What the table holds is the change in volume per atom and substitution energy of 11 point defects in crystals that contain germanium, and every value comes from a PBE calculation run in VASP.

```
crystal     crystal structure                                                                 defect  change in volume (%)  substitution energy (eV)
Si3GeO8                  P2/m                                             Hf-doped, cell of 48 atoms                 2.213                     -4.02
GeSb2Te4                 R-3m                                             Al-doped, cell of 28 atoms                 0.101                     -0.70
Ga4GeO8                  C2/m                                             Si-doped, cell of 26 atoms                -0.562                     -0.38
Si2GeC                   P3m1                                             As-doped, cell of 36 atoms                 0.211                      0.07
SiGe                      R3m                                             Ga-doped, cell of 32 atoms                 0.574                      0.44
SiGe5                      Cm  In-doped, +1.5% biaxial strain in the (11-20) plane, cell of 24 atoms                 1.230                      0.56
WMo3Si4Ge4               P4mm                                             As-doped, cell of 24 atoms                 1.037                      0.80
SiGe2Sn                   R3m                                              B-doped, cell of 28 atoms                -3.589                      1.07
Si3Ge                    R-3m                                              N-doped, cell of 32 atoms                -3.943                      1.57
GeSn3O8                  Immm                                             Cl-doped, cell of 24 atoms                 8.334                      3.38
Mg4SiGeO8                Ima2                                             Ag-doped, cell of 28 atoms                 3.516                      6.56
```

As for change in volume per atom and substitution energy, I can't see a clear link between them in these numbers. So all defects here are neutral, with energies for atoms exchanged with the pure elements.